## Computed density, mean nearest-neighbour distance and band gap for crystals of space group I4mm

This entry gives the calculated density, mean nearest-neighbour distance and band gap for 9 crystals of space group I4mm, obtained with r2SCAN+D3(BJ) in GPAW. The mean atomic mass does not come from the calculations. It follows from the formula.

\begin{tabular}{lrrrr}
\hline
crystal & density (g/cm³) & mean nearest-neighbour distance (Å) & band gap (eV) & mean atomic mass (u) \\
\hline
CdCu2SnO4 & 7.1 & 2.0446 & 0.000 & 52.8 \\
Cs2SnI4BrCl & 4.5 & 3.0074 & 0.650 & 111.9 \\
Rb2SnI4BrCl & 4.3 & 2.9770 & 0.671 & 101.4 \\
K2SnI4BrCl & 4.0 & 2.9581 & 0.740 & 91.1 \\
MgSn3O4 & 5.5 & 2.0718 & 1.556 & 55.6 \\
ZnSnO2 & 5.7 & 2.0832 & 1.738 & 54.0 \\
Hg2ICl & 7.4 & 2.5802 & 2.023 & 140.9 \\
MgSnO2 & 4.3 & 2.0493 & 2.433 & 43.8 \\
HBr & 2.9 & 1.4315 & 4.693 & 40.5 \\
\hline
\end{tabular}

A higher mean atomic mass generally goes along with a larger mean nearest-neighbour distance in this table, although the trend is not strict. Hg2ICl runs against this trend. Its mean atomic mass is higher than that of Rb2SnI4BrCl (140.9 u against 101.4 u), yet its mean nearest-neighbour distance is smaller (2.5802 Å against 2.9770 Å). No crystal here exceeds Cs2SnI4BrCl in mean nearest-neighbour distance (3.0074 Å), and none falls below HBr (1.4315 Å).